Listed below are 8 crystals of space group P4/nmm that contain antimony together with their effective hole mass and lattice parameter c, each obtained from a PBEsol calculation in VASP.

```json
[
  {"crystal": "CsMnSb", "hole mass (mₑ)": 0.803, "c (Å)": 9.0908},
  {"crystal": "CsMgSb", "hole mass (mₑ)": 0.487, "c (Å)": 8.8433},
  {"crystal": "RbMgSb", "hole mass (mₑ)": 0.478, "c (Å)": 8.4800},
  {"crystal": "KMnSb", "hole mass (mₑ)": 0.662, "c (Å)": 8.1846},
  {"crystal": "NaCaSb", "hole mass (mₑ)": 1.815, "c (Å)": 7.7662},
  {"crystal": "NaMgSb", "hole mass (mₑ)": 0.390, "c (Å)": 7.6231},
  {"crystal": "CaLiSb", "hole mass (mₑ)": 0.268, "c (Å)": 7.2691},
  {"crystal": "LiBeSb", "hole mass (mₑ)": 0.222, "c (Å)": 6.5001}
]
```

The effective hole mass ranges from 0.222 mₑ for LiBeSb up to 1.815 mₑ for NaCaSb. The lattice parameter c and the effective hole mass broadly rise together: entries whose lattice parameter c is larger mostly have an effective hole mass that is larger too. An exception is CsMgSb compared with NaCaSb: although the lattice parameter c of CsMgSb is larger (8.8433 Å against 7.7662 Å), its effective hole mass is smaller (0.487 mₑ against 1.815 mₑ).